Calculated density, minimum direct gap and mean nearest-neighbour distance of crystals that contain nitrogen

The table gives density, minimum direct gap and mean nearest-neighbour distance for 11 crystals that contain nitrogen, calculated with rVV10 in VASP.

```
crystal	structure	density (g/cm³)	minimum direct gap (eV)	mean nearest-neighbour distance (Å)
TaNbN2	Imm2	11.2	0.670	2.245
ScAlN2	P4/mmm	4.0	0.788	2.175
AlN	WC type	3.7	1.564	2.095
ScAl2In2N5	R3m	4.8	0.937	2.001
Sc2AlN3	R3	3.4	2.417	1.997
AlN	wurtzite	3.2	4.028	1.907
AlB3As2N2	Pmm2	3.4	1.017	1.640
B4AsN3	Amm2	2.9	0.289	1.558
H5C5SN3	P-1	1.6	1.810	1.191
H4SeCN2	P2_12_12	2.2	2.866	1.172
H9C14NO	P2_1/c	1.5	0.394	1.157
```

The smallest mean nearest-neighbour distance is that of H9C14NO, 1.157 Å. The largest is that of TaNbN2, 2.245 Å. The density and the mean nearest-neighbour distance broadly rise together in this table. ScAl2In2N5 goes against this. Its density is higher than that of ScAlN2 (4.8 g/cm³ against 4.0 g/cm³), yet its mean nearest-neighbour distance is smaller (2.001 Å against 2.175 Å).